What follows is a table of 9 crystals of space group P-3m1 together with their effective electron mass, mean nearest-neighbour distance and formation energy. The values are not measured but calculated, using optB88-vdW as implemented in SIESTA. The column of mean atomic masses is derived from the formulae and does not depend on the calculations.

```
crystal     electron mass (mₑ)  mean nearest-neighbour distance (Å)  formation energy (eV/atom)  mean atomic mass (u)
Al2InN3                  0.355                               2.1258                      −0.942                 35.13
Sc4GeTe7                 0.749                               2.9068                      −1.081                 95.47
Y2InN3                   0.424                               2.4127                      −1.483                 55.78
Sc2InN3                  0.520                               2.2720                      −1.580                 41.13
LaYAl2O6                 0.409                               1.9676                      −3.469                 37.78
LuYAl2O6                 0.394                               1.9504                      −3.576                 41.38
YScAl2O6                 0.434                               1.9427                      −3.589                 28.38
Ba3HfTi2O9               0.649                               2.1810                      −3.626                 55.35
Ba3Hf2TiO9               0.701                               2.2153                      −3.705                 64.06
```

The effective electron masses range from 0.355 mₑ for Al2InN3 up to 0.749 mₑ for Sc4GeTe7. The effective electron mass broadly follows the mean atomic mass, so that crystals whose mean atomic mass is higher tend to have an effective electron mass that is larger too. The tendency does not hold everywhere. Compared with YScAl2O6, LuYAl2O6 has the higher mean atomic mass (41.38 u against 28.38 u) but an effective electron mass that is smaller, 0.394 mₑ against 0.434 mₑ. The 4 crystals that contain aluminium have a mean effective electron mass of 0.398 mₑ, whereas the others average 0.609 mₑ. With respect to mean atomic mass, Y2InN3 and Ba3HfTi2O9 are almost alike, at 55.78 u and 55.35 u, yet the effective electron mass is 0.424 mₑ for the one and 0.649 mₑ for the other.